Lattice parameter a, lattice parameter b and density of states near the Fermi level for a set of crystals of space group Pmmm that contain silicon

The following table gathers calculated lattice parameter a, lattice parameter b and density of states near the Fermi level for 15 crystals of space group Pmmm that contain silicon. The calculations were performed in VASP at the PBE level. It should be borne in mind that the mean atomic mass follows from the formula rather than from the calculations.

| crystal | a (Å) | b (Å) | mean atomic mass (u) | DOS within 0.2 eV of the Fermi level (states/eV per atom) |
|---|---|---|---|---|
| HfTaSiGe | 3.7545 | 4.845 | 115.04 | 0.42 |
| TaNbSiGe | 3.5560 | 3.873 | 93.64 | 0.48 |
| ZrHfSi2 | 3.8069 | 3.908 | 81.47 | 0.48 |
| Cu3Pt3Si2 | 3.8009 | 3.981 | 104.01 | 0.48 |
| Zr2HfNbSi4 | 3.8251 | 4.785 | 70.77 | 0.50 |
| ZrTiTa2Si4 | 3.6606 | 4.659 | 76.67 | 0.50 |
| Hf2TaVSi4 | 3.6781 | 4.602 | 87.65 | 0.53 |
| HfPdWSi | 3.4824 | 4.220 | 124.21 | 0.56 |
| Hf2TiNbSi4 | 3.7350 | 4.626 | 76.26 | 0.57 |
| TaVSiGe | 3.4129 | 4.600 | 83.15 | 0.61 |
| HfTaV2Si4 | 3.5168 | 4.484 | 71.71 | 0.61 |
| Hf2NbMoSi4 | 3.6532 | 4.723 | 82.27 | 0.64 |
| Ti3VSi2Ge2 | 3.5908 | 4.466 | 49.50 | 0.68 |
| V4Si3Ge | 3.2991 | 4.334 | 45.08 | 0.72 |
| HfTi2V2Si3 | 3.5300 | 4.222 | 57.55 | 0.78 |

Of the crystals in the table, HfTi2V2Si3 has the highest density of states near the Fermi level, at 0.78 states/eV per atom, and HfTaSiGe the lowest, at 0.42 states/eV per atom. In most cases, the crystal with the higher mean atomic mass of a given pair is the one with the lower density of states near the Fermi level. Compare HfPdWSi with ZrHfSi2. With 124.21 u against 81.47 u, HfPdWSi has a higher mean atomic mass, yet its density of states near the Fermi level of 0.56 states/eV per atom is higher than the 0.48 states/eV per atom of ZrHfSi2.

Whether each of these crystals can be prepared is not something these calculations can establish, and a number of them exist only in theory.